### Crystals that contain tungsten: density of states near the Fermi level and formation energy

The density of states near the Fermi level and formation energy given here for 10 crystals that contain tungsten are computed values. They come from rev-vdW-DF2 calculations carried out with CP2K.

```
crystal	structure	DOS within 0.2 eV of the Fermi level (states/eV per atom)	formation energy (eV/atom)
NbWS4	Pm	0.4	-1.1669
WN	P6_3/mmc	0.3	-0.4773
PtWSe2S2	C2/m	0.5	-0.3252
PtWSe4	P2/m	0.5	-0.1925
V2WMo2C5	R-3m	0.5	-0.1629
NbW2	I4/mmm	0.4	-0.0406
TaNbW2	Cmm2	0.7	-0.0354
WSe3	ReO3 type	0.8	0.3219
WMoSb2I2	P-6m2	1.2	0.4334
AgW	Pmma	0.7	0.6876
```

Crystals with a higher formation energy tend to have a higher density of states near the Fermi level. The trend is not strict. Compare NbW2 with PtWSe2S2. The formation energy is −0.0406 eV/atom for NbW2 and −0.3252 eV/atom for PtWSe2S2. The density of states near the Fermi level, however, is 0.4 states/eV per atom for NbW2 and 0.5 states/eV per atom for PtWSe2S2, so that of NbW2 is lower. Of all crystals listed, WMoSb2I2 has the highest density of states near the Fermi level (1.2 states/eV per atom). WN has the lowest density of states near the Fermi level (0.3 states/eV per atom).